Computed lattice parameter b and lattice parameter a for a set of crystals of space group P2/m that contain nitrogen

This section reports the lattice parameter b and lattice parameter a of 7 crystals of space group P2/m that contain nitrogen. The values were calculated with VASP, using PBEsol.

| crystal | b (Å) | a (Å) |
|---|---|---|
| ZrHfN2 | 3.20 | 5.5503 |
| Ta6CN5 | 3.12 | 5.3727 |
| ZrTi2NbN4 | 3.06 | 5.3025 |
| ZrNb2MoN4 | 2.93 | 5.0579 |
| HfNb2MoN4 | 2.93 | 5.0371 |
| TiNb2MoN4 | 2.88 | 4.9623 |
| Zr2CrMo5N8 | 2.88 | 4.9549 |

Separating the 4 crystals that contain molybdenum from the others gives mean lattice parameters b of 2.91 Å and 3.13 Å, respectively. The lattice parameters b roughly follow the lattice parameters a, with the larger lattice parameters b found mostly among the crystals of larger lattice parameter a.